Calculations with PBE, performed in VASP 6.6.1, provide the volume per atom and density of the 13 crystals of space group P6/mmm tabulated below. The mean atomic mass is obtained from the formula of each compound and is therefore not an outcome of the calculations.

```
crystal   volume per atom (Å³)  mean atomic mass (u)  density (g/cm³)
AlH7                     11.09                   4.3              0.6
Mg2Ti3O3                 15.68                  30.0              3.2
Be3TeO2                  20.08                  31.1              2.6
NbAl2C2                  17.88                  34.2              3.2
Si4Ge                    17.36                  37.0              3.5
BeCd2S3                  23.86                  55.0              3.8
Zr2PdS3                  20.96                  64.2              5.1
TiPdSe4                  19.65                  78.4              6.6
NaRu3                    16.10                  81.5              8.4
Ba3SbS2                  39.43                  99.6              4.2
Sn2Sb                    27.70                 119.7              7.2
TiTl2Sb3                 30.97                 137.0              7.3
BaPb4                    38.70                 193.2              8.3
```

Crystals with a larger volume per atom tend to have a higher mean atomic mass as well, although the relation is not strict. Against this tendency, Be3TeO2 has a larger volume per atom than NaRu3 (20.08 Å³ and 16.10 Å³) but a lower mean atomic mass (31.1 u and 81.5 u). A similar volume per atom does not imply a similar mean atomic mass. For Ba3SbS2 and BaPb4, the volume per atom is 39.43 Å³ and 38.70 Å³, respectively, while the mean atomic mass is 99.6 u and 193.2 u.